# Table of density of states near the Fermi level and net spin moment per atom for crystals that contain aluminium

The table below lists the density of states near the Fermi level and net spin moment per atom of 6 crystals that contain aluminium, calculated with LDA in FLEUR. Before these calculations, all structures had been relaxed with PBE. The calculations do not produce the mean atomic mass, which is determined by the formula of each crystal.

\begin{tabular}{lrrr}
\hline
crystal & mean atomic mass (u) & DOS within 0.2 eV of the Fermi level (states/eV per atom) & net moment per atom (μB) \\
\hline
Gd3AlC (Pm-3m) & 102.15 & 0.53 & 4.2 \\
Mn2Al2GaPb (P4mm) & 73.46 & 0.40 & 0.7 \\
Mn2Al2GaSi (P4mm) & 43.61 & 0.34 & 0.6 \\
AlCo (NiAs type) & 42.96 & 1.00 & 0.2 \\
TiAlCo4 (F-43m) & 51.76 & 1.23 & 0.0 \\
Ti3Al2Cu (P2/m) & 43.52 & 1.08 & 0.0 \\
\hline
\end{tabular}

The highest density of states near the Fermi level in the table belongs to TiAlCo4, at 1.23 states/eV per atom, and the lowest to Mn2Al2GaSi, at 0.34 states/eV per atom. Crystals with a higher density of states near the Fermi level generally have a smaller net spin moment per atom, although the trend is not without exceptions. Compare Gd3AlC with Mn2Al2GaSi: the former has the higher density of states near the Fermi level, at 0.53 states/eV per atom against 0.34 states/eV per atom, but its net spin moment per atom of 4.2 μB is larger than the 0.6 μB of Mn2Al2GaSi.